**Calculated surface energy, minimum direct gap and ionisation energy of films with (11-20) faces**

Calculations with r2SCAN in VASP were carried out for 10 films with (11-20) faces. The resulting surface energy, minimum direct gap and ionisation energy are summarized in the table.

| crystal | crystal structure | film | surface energy (J/m²) | minimum direct gap (eV) | ionisation energy (eV) |
|---|---|---|---|---|---|
| ZnHgTeS(11-20) | P3m1 | 4.3 Å | 0.18 | 2.37 | 6.0 |
| Zn5Te4Se(11-20) | R3m | 6.4 Å | 0.34 | 2.26 | 5.6 |
| Al2PN(11-20) | R3m | 6.9 Å | 0.57 | 1.81 | 5.5 |
| AlGaPN(11-20) | P3m1 | 7.0 Å | 0.44 | 1.58 | 5.5 |
| MgHgSe2(11-20) | R3m | 10.7 Å | 0.35 | 1.48 | 5.9 |
| CaCd2P2(11-20) | P-3m1 | 8.6 Å | 0.84 | 1.09 | 4.5 |
| Ge2SnTe2Se(11-20) | P3m1 | 8.4 Å | 0.26 | 1.08 | 5.0 |
| GeSn4Te4Se(11-20) | R3m | 8.7 Å | 0.21 | 1.01 | 4.8 |
| AlInBiAs(11-20) | R3m | 6.7 Å | 0.53 | 0.66 | 4.9 |
| Al2GaN3(11-20) | P-3m1 | 5.8 Å | 2.81 | 0.56 | 4.8 |

In most cases, the minimum direct gap is larger where the ionisation energy is higher. The tendency does not hold for AlInBiAs(11-20) and CaCd2P2(11-20). With an ionisation energy of 4.9 eV, AlInBiAs(11-20) exceeds CaCd2P2(11-20) (4.5 eV), but its minimum direct gap, 0.66 eV, is smaller than that of CaCd2P2(11-20), 1.09 eV. Values of the minimum direct gap range from 0.56 eV for Al2GaN3(11-20) to 2.37 eV for ZnHgTeS(11-20).